A table of band gaps for crystals of space group Imma

I ran HSE06 calculations in Quantum ESPRESSO 7.5 for 6 crystals of space group Imma, and the table below gives the band gaps that came out of them. The crystal structures themselves had been relaxed beforehand with PBEsol. Unlike the other columns, the mean atomic mass was not calculated but simply taken from the formula.

| crystal | mean atomic mass (u) | band gap (eV) |
|---|---|---|
| Sr3SiS | 65 | 1.010 |
| Sr3SiO | 61 | 0.556 |
| BaZrO3 | 55 | 4.799 |
| Y2HfTiO7 | 47 | 4.603 |
| SrZrO3 | 45 | 5.155 |
| Na2CrNiF7 | 26 | 5.101 |

No crystal in the table has a band gap above that of SrZrO3, which is 5.155 eV, or below that of Sr3SiO, which is 0.556 eV. The band gap tends to move opposite to the mean atomic mass, in the sense that crystals whose mean atomic mass is higher mostly have a smaller band gap.

Sr3SiS and Sr3SiO go against the trend. With a mean atomic mass of 65 u, Sr3SiS lies above Sr3SiO at 61 u, while its band gap is larger, at 1.010 eV against 0.556 eV. If you separate out the 3 crystals that contain strontium, their mean band gap is 2.240 eV, against 4.834 eV for the remaining ones.